# Mean nearest-neighbour distance and density of crystals of two elements: calculated values

Calculations with PET-MAD-S 1.6 in UPET 0.3.1 gave the mean nearest-neighbour distance and density of 11 crystals of two elements, which the table reports. The column of mean atomic mass is derived from the formula alone.

| crystal | structure | mean nearest-neighbour distance (Å) | mean atomic mass (u) | density (g/cm³) |
|---|---|---|---|---|
| Ba2Sb | I4/mmm | 3.534 | 132 | 5.13 |
| NbAs2 | Pa-3 | 2.603 | 81 | 6.26 |
| PtRh3 | Cu3Au type | 2.714 | 126 | 14.80 |
| Al3Ag | I4/mmm | 2.833 | 47 | 4.87 |
| SrTe2 | Pa-3 | 2.954 | 114 | 4.63 |
| W2C | Pbcn | 2.111 | 127 | 16.87 |
| PtN2 | Pa-3 | 1.640 | 74 | 13.19 |
| LaSi | Pnma | 2.818 | 83 | 5.44 |
| ScSe | rock salt | 2.727 | 62 | 5.07 |
| PdGe | Pnma | 2.496 | 90 | 9.17 |
| Ge3N2 | R-3m | 2.178 | 49 | 6.37 |

The mean nearest-neighbour distance is largest for Ba2Sb, at 3.534 Å, and smallest for PtN2, at 1.640 Å. As a tendency, the crystals with the higher densities have the smaller mean nearest-neighbour distances. Compared with Ge3N2, PtRh3 has a higher density (14.80 g/cm³ against 6.37 g/cm³) but a mean nearest-neighbour distance that is larger (2.714 Å against 2.178 Å). This pair runs against the tendency. A similar density does not imply a similar mean nearest-neighbour distance: Ba2Sb has 5.13 g/cm³ and 3.534 Å, ScSe has 5.07 g/cm³ and 2.727 Å.